**Point defects in crystals that contain platinum: density of states near the Fermi level and maximum atomic spin moment**

For 9 point defects in crystals that contain platinum, the table gives the density of states near the Fermi level and maximum atomic spin moment as calculated with PBEsol. The calculations were run in VASP 6.6.1.

```
crystal   crystal structure                            defect  DOS within 0.4 eV of the Fermi level (states/eV per atom)  max. spin moment of an atom (μB)
Fe5Co4Pt             P4/mmm                            25% Ni                                                        0.9                              2.80
NiCu3Pt                 R3m                          8.33% Mn                                                        0.8                              3.58
MnPtSb         half-Heusler        Ga-doped, cell of 24 atoms                                                        0.3                              3.79
CoNiPt                 P3m1                            25% Cu                                                        1.1                              1.81
FeNi6Pt              P4/mmm        Al-doped, cell of 32 atoms                                                        1.1                              2.83
Co13Pt3               P-6m2        Fe-doped, cell of 48 atoms                                                        1.0                              2.65
MnPt3            Cu3Au type        Pd-doped, cell of 32 atoms                                                        0.9                              3.70
AlPt                  P2_13                          6.25% Mn                                                        0.2                              3.19
NiPt3            Cu3Au type  O interstitial, cell of 33 atoms                                                        1.4                              0.74
```

The O interstitial in NiPt3 has the highest density of states near the Fermi level in the table, 1.4 states/eV per atom, and AlPt with 6.25% Mn the lowest, 0.2 states/eV per atom. Looking down the columns, the crystals with the higher density of states near the Fermi level usually have the smaller maximum atomic spin moment.

Pd-doped MnPt3 and AlPt with 6.25% Mn go against this. The density of states near the Fermi level of Pd-doped MnPt3 is higher (0.9 states/eV per atom against 0.2 states/eV per atom), but its maximum atomic spin moment is larger than that of AlPt with 6.25% Mn (3.70 μB against 3.19 μB). Taking the 4 crystals that contain nickel on their own, their density of states near the Fermi level averages 1.1 states/eV per atom, against 0.7 states/eV per atom for the rest.